# Table of density of states near the Fermi level and volume per atom for crystals of space group P3m1

The calculations used PBEsol as implemented in GPAW 26.7.0. They were carried out for 13 crystals of space group P3m1. The table gives the resulting density of states near the Fermi level and volume per atom. The mean atomic mass is not a result of the calculations. It follows from the formula.

```json
[
  {"crystal": "Ti2NiMo3", "mean atomic mass (u)": 74, "DOS within 0.2 eV of the Fermi level (states/eV per atom)": 1.177, "volume per atom (Å³)": 14.910},
  {"crystal": "PtRhMo2", "mean atomic mass (u)": 122, "DOS within 0.2 eV of the Fermi level (states/eV per atom)": 1.089, "volume per atom (Å³)": 14.852},
  {"crystal": "Ti3Al3C4", "mean atomic mass (u)": 27, "DOS within 0.2 eV of the Fermi level (states/eV per atom)": 0.521, "volume per atom (Å³)": 12.152},
  {"crystal": "Al5NiCuPt2", "mean atomic mass (u)": 72, "DOS within 0.2 eV of the Fermi level (states/eV per atom)": 0.505, "volume per atom (Å³)": 16.225},
  {"crystal": "NiPd2Mo2Si4", "mean atomic mass (u)": 64, "DOS within 0.2 eV of the Fermi level (states/eV per atom)": 0.495, "volume per atom (Å³)": 15.380},
  {"crystal": "NbBC2", "mean atomic mass (u)": 32, "DOS within 0.2 eV of the Fermi level (states/eV per atom)": 0.445, "volume per atom (Å³)": 10.006},
  {"crystal": "WMoSi2C4", "mean atomic mass (u)": 48, "DOS within 0.2 eV of the Fermi level (states/eV per atom)": 0.395, "volume per atom (Å³)": 11.396},
  {"crystal": "Cd3SiS", "mean atomic mass (u)": 79, "DOS within 0.2 eV of the Fermi level (states/eV per atom)": 0.379, "volume per atom (Å³)": 20.664},
  {"crystal": "LiMgGa2Ge2", "mean atomic mass (u)": 53, "DOS within 0.2 eV of the Fermi level (states/eV per atom)": 0.289, "volume per atom (Å³)": 18.179},
  {"crystal": "NaMgGa2Ge2", "mean atomic mass (u)": 55, "DOS within 0.2 eV of the Fermi level (states/eV per atom)": 0.272, "volume per atom (Å³)": 19.319},
  {"crystal": "Pb2PH", "mean atomic mass (u)": 112, "DOS within 0.2 eV of the Fermi level (states/eV per atom)": 0.258, "volume per atom (Å³)": 22.656},
  {"crystal": "MnHgSeS", "mean atomic mass (u)": 92, "DOS within 0.2 eV of the Fermi level (states/eV per atom)": 0.076, "volume per atom (Å³)": 25.036},
  {"crystal": "HgPbTeS", "mean atomic mass (u)": 142, "DOS within 0.2 eV of the Fermi level (states/eV per atom)": 0.049, "volume per atom (Å³)": 32.693}
]
```

Crystals with a higher density of states near the Fermi level mostly have a smaller volume per atom. An exception appears with Ti2NiMo3 and NbBC2. With 1.177 states/eV per atom, Ti2NiMo3 has the higher density of states near the Fermi level, while NbBC2 has 0.445 states/eV per atom. The volume per atom of Ti2NiMo3, 14.910 Å³, is larger than the 10.006 Å³ of NbBC2.